Table of elastic constant C33, elastic constant C44 and transverse speed of sound: crystals of four elements

The elastic constant C33, elastic constant C44 and transverse speed of sound below were calculated for 14 crystals of four elements with CHGNet 0.3.0, using the chgnet package.

```
crystal             C33 (GPa)  C44 (GPa)  transverse speed of sound (km/s)
Sr2TiMnO6 (P4/mmm)      244.9      78.62                             3.751
La2ScFeO6 (P4/mmm)      287.9      54.02                             3.324
CsGaTc2O6 (P4/mmm)      420.0      40.29                             3.277
Ba2VFeO6 (P4/mmm)       176.9      66.13                             3.193
Ba2NbFeO6 (P4/mmm)      176.0      57.84                             3.183
Sr3FeTeO7 (I4mm)         99.8      32.81                             2.806
Ti3GeS4O (P-6m2)        204.7      22.36                             2.420
LaPrV2O6 (P4/mmm)       214.1      39.91                             2.405
Na2VOsO6 (R-3)          195.3      16.20                             2.377
Ba2BiSbO6 (P4/mmm)      197.2      17.90                             2.246
AgSn2SbO6 (R3)          101.9      20.90                             2.004
FeRuBi2O6 (R3)           74.0      24.43                             1.607
Sr2MnPbO6 (P-3m1)       136.3       1.94                             1.495
FeCuSO (P3m1)            86.4       3.91                             1.017
```

The elastic constant C44 is mostly higher where the transverse speed of sound is higher. Compare Na2VOsO6 with FeRuBi2O6. With 2.377 km/s, Na2VOsO6 has the higher transverse speed of sound (against 1.607 km/s), yet its elastic constant C44 of 16.20 GPa is lower than the 24.43 GPa of FeRuBi2O6. The highest elastic constant C44 belongs to Sr2TiMnO6 (78.62 GPa), the lowest to Sr2MnPbO6 (1.94 GPa).